I ran PBEsol calculations in VASP 6.6.1 for 18 crystals that contain potassium, and the table below gives the minimum direct gap, refractive index and birefringence that came out of them.

```
crystal     structure  minimum direct gap (eV)  long-wavelength refractive index  birefringence, extraordinary less ordinary index
KIO3              R3m                     2.10                             2.039                                           -0.1689
KLuS2            R-3m                     2.97                             2.271                                           -0.3149
K2TaNbO6        Fm-3m                     1.77                             2.447                                            0.0000
CsKSiF6         F-43m                     7.15                             1.403                                            0.0000
KO           P6_3/mmc                     2.22                             1.633                                            0.0566
K2CaF4         I4/mmm                     5.98                             1.419                                            0.0081
KBr       zinc blende                     4.35                             1.442                                            0.0000
K2SnF6          P-3m1                     5.26                             1.463                                           -0.0130
KBa2BrO6        Fm-3m                     1.56                             1.974                                            0.0000
K2ZnH4         I4/mmm                     2.53                             2.175                                           -0.1851
KLaTi2O6        Fm-3m                     1.75                             2.599                                            0.0000
K2CdSiS4        I-42m                     2.17                             2.042                                           -0.2212
KSrSiO3F        P-6m2                     2.92                             1.574                                           -0.0733
KGaSnO4          P6_3                     2.40                             1.777                                           -0.0342
KNaGeF6         F-43m                     5.95                             1.380                                            0.0000
KAsCO             R3m                     3.13                             1.701                                            0.3154
K2PtH4         I4/mmm                     2.64                             1.720                                           -0.0614
K2InAgF6        Fm-3m                     1.36                             1.585                                            0.0000
```

The minimum direct gap and the refractive index broadly run against each other here, so that a larger minimum direct gap usually comes with a lower refractive index. Not every pair fits, though. KLuS2 has a minimum direct gap of 2.97 eV and K2InAgF6 one of 1.36 eV, so KLuS2 is the one with the larger minimum direct gap, and still its refractive index of 2.271 is higher than the 1.585 of K2InAgF6.